Using UPET with PET-OMAD-S+D3(BJ), I calculated the lattice parameter a and bulk modulus of 10 crystals of space group P-3m1, and these are the values.

\begin{tabular}{lrr}
\hline
crystal & a (Å) & bulk modulus (GPa) \\
\hline
LiGaSe2 & 3.66 & 55 \\
Sc2Al3InN6 & 3.02 & 230 \\
Sc2Ga3InN6 & 3.09 & 216 \\
K2BaS2 & 4.73 & 31 \\
YGaIn4N6 & 3.26 & 182 \\
BaAg2S2 & 4.24 & 67 \\
YSc2N3 & 3.23 & 198 \\
Y3Sc2InN6 & 3.31 & 184 \\
BaNa2S2 & 4.48 & 40 \\
W2TeSe3 & 3.29 & 72 \\
\hline
\end{tabular}

Sc2Al3InN6 has the highest bulk modulus in the table (230 GPa), and K2BaS2 has the lowest bulk modulus (31 GPa). Most crystals with a larger lattice parameter a have a lower bulk modulus. BaAg2S2 and LiGaSe2 go against this. BaAg2S2 has the larger lattice parameter a of the two (4.24 Å against 3.66 Å), but its bulk modulus of 67 GPa is higher than the 55 GPa of LiGaSe2. For YGaIn4N6 the lattice parameter a is 3.26 Å and the bulk modulus 182 GPa. For W2TeSe3 the lattice parameter a is similar at 3.29 Å, but the bulk modulus is clearly different at 72 GPa.